**Crystals that contain gold compared by density, mean nearest-neighbour distance and formation energy**

This entry covers 12 crystals that contain gold. Their density, mean nearest-neighbour distance and formation energy were calculated with PBEsol, using the unnamed plane-wave code.

| crystal | structure | density (g/cm³) | mean nearest-neighbour distance (Å) | formation energy (eV/atom) |
|---|---|---|---|---|
| AuO | P2_1/c | 12.18 | 2.008 | -0.06 |
| Au2PCl | R3m | 8.84 | 2.327 | 0.04 |
| Al4Au | Ccce | 5.65 | 2.587 | -0.13 |
| Cu5Au5Sn2 | P2 | 13.74 | 2.695 | -0.04 |
| TiAu7Pt | Imm2 | 17.99 | 2.761 | -0.14 |
| AgAuPt | C2/c | 17.16 | 2.795 | 0.01 |
| AuPdSn6Bi2 | C2 | 9.43 | 2.819 | -0.17 |
| Th2Au3Pt | P-6m2 | 15.96 | 2.863 | -0.79 |
| Ag2Au7 | P-31m | 17.41 | 2.869 | -0.03 |
| La3Ag2Au2Sn4 | Imm2 | 9.33 | 2.901 | -0.71 |
| AuPb4 | Ccce | 12.07 | 2.936 | -0.03 |
| ErAu | Cmcm | 12.99 | 2.958 | -0.90 |

Of all entries, TiAu7Pt shows the highest density (17.99 g/cm³). The lowest density belongs to Al4Au (5.65 g/cm³). In this set, the density does not follow the mean nearest-neighbour distance in any clear way. The mean nearest-neighbour distance hardly separates Th2Au3Pt (2.863 Å) from La3Ag2Au2Sn4 (2.901 Å). The density does, with 15.96 g/cm³ against 9.33 g/cm³.